This memo covers 8 point defects in crystals that contain tungsten. Their density of states near the Fermi level, substitution energy and change in volume per atom come from PBEsol calculations run in Quantum ESPRESSO and are given in the table that follows.

```
crystal    crystal structure                      defect  DOS within 0.4 eV of the Fermi level (states/eV per atom)  substitution energy (eV)  change in volume (%)
W                        bcc  Ag-doped, cell of 32 atoms                                                       0.48                     2.412                 0.199
TiPd2WSi4             P4/mmm  Cd-doped, cell of 32 atoms                                                       0.46                     1.861                 1.657
Al10WMo                 P312  Cd-doped, cell of 36 atoms                                                       0.23                     1.251                 1.100
WSiC2                 P6_3mc  Ga-doped, cell of 32 atoms                                                       0.38                     1.205                 1.390
HfW2             cubic Laves   Y-doped, cell of 24 atoms                                                       0.51                     1.166                 1.024
WSi2                  I4/mmm  Mo-doped, cell of 27 atoms                                                       0.13                    -0.491                -0.076
WMo2                  I4/mmm  Hf-doped, cell of 27 atoms                                                       0.56                    -0.530                 0.915
WMoN2               P6_3/mmc  Ti-doped, cell of 32 atoms                                                       0.33                    -3.618                -0.607
```

The density of states near the Fermi level spans a range from 0.13 states/eV per atom for Mo-doped WSi2 up to 0.56 states/eV per atom for Hf-doped WMo2. In this table, change in volume per atom and density of states near the Fermi level show no clear relation to each other. We consider neutral defects only, and the energies assume atoms are exchanged with the pure elements.